The following table contains the formation energy and Fermi velocity of 12 crystals that contain nickel. None of the values are measured. They were obtained from calculations with PBE in VASP. Unlike the other columns, the mean atomic mass is not calculated but is fixed by the chemical formula.

<table>
<tr><th>crystal</th><th>structure</th><th>formation energy (eV/atom)</th><th>mean Fermi velocity (×10⁵ m/s)</th><th>mean atomic mass (u)</th></tr>
<tr><td>Al2NiCu</td><td>Cm</td><td>-0.39</td><td>8.147</td><td>44.1</td></tr>
<tr><td>TiNi</td><td>Cmcm</td><td>-0.40</td><td>1.966</td><td>53.3</td></tr>
<tr><td>V2Ni</td><td>antifluorite</td><td>0.46</td><td>2.313</td><td>53.5</td></tr>
<tr><td>NiCu</td><td>I4_1/amd</td><td>0.03</td><td>2.013</td><td>61.1</td></tr>
<tr><td>NiAgAsBr</td><td>R3m</td><td>-0.08</td><td>3.257</td><td>80.3</td></tr>
<tr><td>TiFeNiPt</td><td>Pmmm</td><td>-0.55</td><td>3.136</td><td>89.4</td></tr>
<tr><td>CoNi2Pt</td><td>Pmmm</td><td>-0.04</td><td>2.515</td><td>92.8</td></tr>
<tr><td>FeNiPdIr</td><td>Pmmm</td><td>0.01</td><td>3.182</td><td>103.3</td></tr>
<tr><td>NiPtGe</td><td>I-4m2</td><td>-0.30</td><td>8.175</td><td>108.8</td></tr>
<tr><td>FeNiPt2</td><td>Pmmm</td><td>-0.19</td><td>3.044</td><td>126.2</td></tr>
<tr><td>NiCuIr2</td><td>P-6m2</td><td>0.09</td><td>2.255</td><td>126.7</td></tr>
<tr><td>NiHg</td><td>P4/mmm</td><td>0.22</td><td>5.063</td><td>129.6</td></tr>
</table>

The highest Fermi velocity in the table belongs to NiPtGe (8.175 ×10⁵ m/s), while TiNi has the lowest (1.966 ×10⁵ m/s). Knowing the mean atomic mass of a crystal in this table does not allow a reliable guess at its Fermi velocity.